# Point defects in crystals that contain niobium: maximum shift of a host atom, outward shift of the neighbours and defect formation energy

The table below lists the maximum shift of a host atom, outward shift of the neighbours and defect formation energy of 9 point defects in crystals that contain niobium, all calculated with LDA in VASP.

```
crystal,crystal structure,defect,max. shift of a host atom (Å),mean outward shift of neighbours (Å),defect formation energy (eV)
Ti4NbIr2Re,R-3m,"Re-on-Ir antisite, cell of 32 atoms",0.01,0.00,1.31
HfNbN2,P-3m1,"N vacancy (next to 6 Hf), cell of 31 atoms",0.02,0.02,4.38
HfNbCN,R3m,"N vacancy, cell of 27 atoms",0.08,0.06,2.97
TaNbC2,P-6m2,"C vacancy (next to 2 Nb and 3 Ta), cell of 31 atoms",0.10,0.00,1.78
NbReB4,P-6m2,"B vacancy (site 1 of 6), cell of 47 atoms",0.10,0.09,2.33
NbPt2Si3,Pmc2_1,"Nb-on-Pt antisite (5-fold site), cell of 24 atoms",0.17,0.09,2.39
K2TaNbO6,P4/mmm,"O vacancy (next to 2 Ta), cell of 29 atoms",0.19,0.15,6.21
NbGe2,P6_222,"Ge-on-Nb antisite, cell of 27 atoms",0.21,0.05,2.28
Zr3NbO8,Pmm2,"Zr vacancy (site 2 of 2), cell of 23 atoms",1.17,0.22,9.06
```

The maximum shift of a host atom ranges from 0.01 Å for the Re-on-Ir antisite in Ti4NbIr2Re up to 1.17 Å for the Zr vacancy in Zr3NbO8. On the whole, maximum shift of a host atom and outward shift of the neighbours rise together here. Where the maximum shift of a host atom is larger, the outward shift of the neighbours is usually larger as well. The Ge-on-Nb antisite in NbGe2 and the B vacancy in NbReB4 go against the trend. The maximum shift of a host atom is larger for the Ge-on-Nb antisite in NbGe2 (0.21 Å versus 0.10 Å), but the outward shift of the neighbours of the Ge-on-Nb antisite in NbGe2 (0.05 Å) is smaller than that of the B vacancy in NbReB4 (0.09 Å). For clarity: the defects carry no charge, and the energies assume atoms are exchanged with the pure elements.